Reading a table of bulk modulus, elastic constant C44, elastic constant C33 and formation energy for crystals of four elements

Here we look at 9 crystals of four elements. For each one, the bulk modulus, elastic constant C44, elastic constant C33 and formation energy were computed with PET-OMAD-S, using UPET 0.3.1, and the results are collected in the table. We cannot tell from these calculations whether all of the crystals can be made. Some of them exist only on paper.

```
crystal,bulk modulus (GPa),C44 (GPa),C33 (GPa),formation energy (eV/atom)
In2BBi2P (I-4m2),54,27.6,80,0.32
ZnBeHgTe3 (P3m1),47,14.5,97,-0.24
AlGa3SbAs3 (P3m1),59,27.8,128,-0.26
AlIn2AsP2 (P3m1),65,26.0,126,-0.28
NaAg2SbS4 (I-42m),39,11.6,37,-0.33
SrMg2InGe (I4mm),41,32.9,81,-0.40
K2Be2AsP (P-6m2),43,22.1,68,-0.41
ScGa2In3N6 (P3m1),143,46.3,253,-0.44
KLiMgTe2 (I-4m2),19,2.6,34,-1.02
```

Sort the rows by elastic constant C33 and the elastic constant C44 mostly climbs along with it, so a higher elastic constant C33 usually means a higher elastic constant C44. Not every pair follows this rule. ZnBeHgTe3 has a higher elastic constant C33 than In2BBi2P (97 GPa against 80 GPa), yet its elastic constant C44 is lower: 14.5 GPa against 27.6 GPa. A second case worth looking at involves AlIn2AsP2 and SrMg2InGe. Here AlIn2AsP2 has the higher elastic constant C33, with 126 GPa against 81 GPa for SrMg2InGe. Its elastic constant C44, however, is lower, at 26.0 GPa compared with 32.9 GPa for SrMg2InGe. The highest elastic constant C44 belongs to ScGa2In3N6 (46.3 GPa), the lowest to KLiMgTe2 (2.6 GPa).